Calculated mean nearest-neighbour distance and work function of films with (11-20) faces

The values in the table are the mean nearest-neighbour distance and work function of 16 films with (11-20) faces, each calculated with LDA in SIESTA 5.4.2.

\begin{tabular}{lrrrr}
\hline
crystal & crystal structure & film & mean nearest-neighbour distance (Å) & work function (eV) \\
\hline
Bi(11-20) & R-3m & 9.1 Å & 3.029 & 4.1 \\
Sn2Bi3(11-20) & – & 12 Å, Sn at the surface & 2.994 & 4.1 \\
Bi3Sb2(11-20) & – & 12 Å, Sb at the surface & 2.902 & 4.7 \\
InAg(11-20) & WC type & 9.5 Å & 2.795 & 4.1 \\
AuSn(11-20) & NiAs type & 6.5 Å & 2.795 & 4.5 \\
InAgAu(11-20) & R3m & 4.7 Å & 2.760 & 4.7 \\
AuPt(11-20) & WC type & 9.7 Å & 2.676 & 5.3 \\
Zr2AuIrSn2(11-20) & R3m & 6.8 Å & 2.672 & 4.3 \\
LiPt(11-20) & – & 8 Å, Li at the surface & 2.588 & 3.7 \\
Li2AgPt3(11-20) & – & 8 Å, Ag at the surface & 2.562 & 4.8 \\
LiIr(11-20) & WC type & 7.9 Å & 2.532 & 3.5 \\
Al3Ir(11-20) & P6\_3/mmc & 4.3 Å & 2.494 & 4.5 \\
NiPtTe2(11-20) & R3m & 5.8 Å & 2.493 & 5.0 \\
CoCu(11-20) & WC type & 8.6 Å & 2.341 & 4.6 \\
NiS(11-20) & NiAs type & 3.4 Å & 2.203 & 5.2 \\
NbVC(11-20) & P3m1 & 4.5 Å & 2.005 & 3.4 \\
\hline
\end{tabular}

Among these crystals, AuPt(11-20) had the largest work function, at 5.3 eV, and NbVC(11-20) the smallest, at 3.4 eV. Knowing the work function of a crystal here said little about its mean nearest-neighbour distance. Among the 3 crystals that contain lithium, the work function averaged 4.0 eV, against 4.5 eV among the rest.